Calculations with LDA in VASP 6.6.1 gave the band gap, volume per atom and density of 9 crystals that contain selenium. These values are collected in the table. The mean atomic mass comes from the formula alone. No calculation is needed for it.

| crystal | band gap (eV) | mean atomic mass (u) | volume per atom (Å³) | density (g/cm³) |
|---|---|---|---|---|
| CaSe (NiAs type) | 1.89 | 59.5 | 24.8 | 3.989 |
| SiSe2 (Ibam) | 1.38 | 62.0 | 25.9 | 3.971 |
| Pb2TeSe (R-3m) | 0.37 | 155.2 | 30.0 | 8.596 |
| Bi2Se3 (R-3m) | 0.04 | 131.0 | 27.2 | 7.994 |
| Cu2ZnSnSe4 (I-4) | 0.01 | 78.4 | 22.0 | 5.914 |
| TiSe2 (CdI2 type) | 0.00 | 68.6 | 19.8 | 5.748 |
| In3Se (Cu3Au type) | 0.00 | 105.9 | 24.6 | 7.146 |
| YSe (rock salt) | 0.00 | 83.9 | 22.5 | 6.195 |
| Ga3Se (Cu3Au type) | 0.00 | 72.0 | 19.4 | 6.175 |

With 24.8 Å³ and 24.6 Å³, the volume per atom of CaSe and In3Se is nearly the same. The band gap of CaSe is 1.89 eV, that of In3Se is 0.00 eV. In most pairs of crystals, the one with the larger volume per atom also has the larger band gap. Check Pb2TeSe and CaSe for yourself. Pb2TeSe has the larger volume per atom (30.0 Å³, against 24.8 Å³ for CaSe), yet its band gap (0.37 eV) is smaller than that of CaSe (1.89 eV).